**Mean nearest-neighbour distance and density of crystals of the Cu3Au type that contain copper**

What follows is a table of mean nearest-neighbour distance and density for 6 crystals of the Cu3Au type that contain copper, computed with r2SCAN in the unnamed code. I should add that the mean atomic mass was not calculated in the runs. You get it from the formula alone.

| crystal | mean nearest-neighbour distance (Å) | mean atomic mass (u) | density (g/cm³) |
|---|---|---|---|
| Ni3Cu | 2.4726 | 59.91 | 9.31 |
| FeCu3 | 2.5577 | 61.62 | 8.65 |
| Cu3Pd | 2.5966 | 74.26 | 9.96 |
| Cu3Ge | 2.5966 | 65.82 | 8.83 |
| Cu3Pt | 2.6055 | 96.43 | 12.80 |
| CuMo3 | 2.7399 | 87.85 | 10.03 |

The mean nearest-neighbour distance ranges from 2.4726 Å for Ni3Cu up to 2.7399 Å for CuMo3. There is a tendency for a larger mean nearest-neighbour distance to go with a higher mean atomic mass. It is a tendency, not a strict rule. The tendency does not hold for CuMo3 and Cu3Pt. Although CuMo3 has a larger mean nearest-neighbour distance (2.7399 Å against 2.6055 Å), its mean atomic mass (87.85 u) is lower than that of Cu3Pt (96.43 u).